The volume per atom and density of 15 crystals of space group I-42d, calculated at the PET-OMat-S level with UPET, are listed in the table. The mean atomic mass is not a calculated result but follows directly from the chemical formula.

```
crystal  volume per atom (Å³)  density (g/cm³)  mean atomic mass (u)
ZnSiAs2                 22.25            4.540                    61
LiAlTe2                 30.66            3.915                    72
GaInN2                  13.77            6.409                    53
GaAgTe2                 31.73            5.663                   108
LiYS2                   25.74            2.580                    40
Si2PbN4                 12.07            6.277                    46
CdBi2S4                 27.05            5.776                    94
Cd2SeS                  27.96            4.987                    84
KNiO2                   15.30            3.522                    32
MgCdSe2                 28.36            4.314                    74
TiSi2N4                 10.71            3.546                    23
SiGeN2                  12.34            4.329                    32
TlCuSe2                 26.57            6.655                   106
MgCN2                   14.29            1.869                    16
MgHgSe2                 28.78            5.522                    96
```

- Crystals with a higher mean atomic mass tend to show a larger volume per atom as well.
- This tendency is not followed by TlCuSe2 and LiAlTe2. Although the mean atomic mass of TlCuSe2 is higher (106 u against 72 u), its volume per atom of 26.57 Å³ is smaller than the 30.66 Å³ of LiAlTe2.
- Among the crystals listed, GaAgTe2 exhibits the largest volume per atom, at 31.73 Å³, while TiSi2N4 exhibits the smallest, at 10.71 Å³.